Minimum direct gap, volume per atom and density for crystals of space group P4/nmm

The table below lists 6 crystals of space group P4/nmm with their minimum direct gap, volume per atom and density. All values were calculated with LDA in the unnamed plane-wave code.

```
crystal   minimum direct gap (eV)  volume per atom (Å³)  density (g/cm³)
ZrSO                          0.5                  13.2              5.9
LaBiSe2O                      0.8                  23.8              7.3
LaBiTe2O                      0.7                  27.7              7.4
LiLaSO                        3.0                  16.5              4.9
LiBiSO                        1.5                  15.6              7.0
LaBiS2O                       0.8                  21.7              6.5
```

Among these crystals, LaBiTe2O has the largest volume per atom (27.7 Å³) and ZrSO the smallest (13.2 Å³). If you compare pairs of crystals, the one with the higher density mostly also has the larger volume per atom. An example that breaks the pattern: ZrSO (density 5.9 g/cm³, volume per atom 13.2 Å³) and LiLaSO (density 4.9 g/cm³, volume per atom 16.5 Å³). Although the density of ZrSO is higher, its volume per atom is smaller. Density is the mean atomic mass divided by the volume per atom. With the mass in u and the volume in Å³, multiplying by 1.6605 gives the density in g/cm³.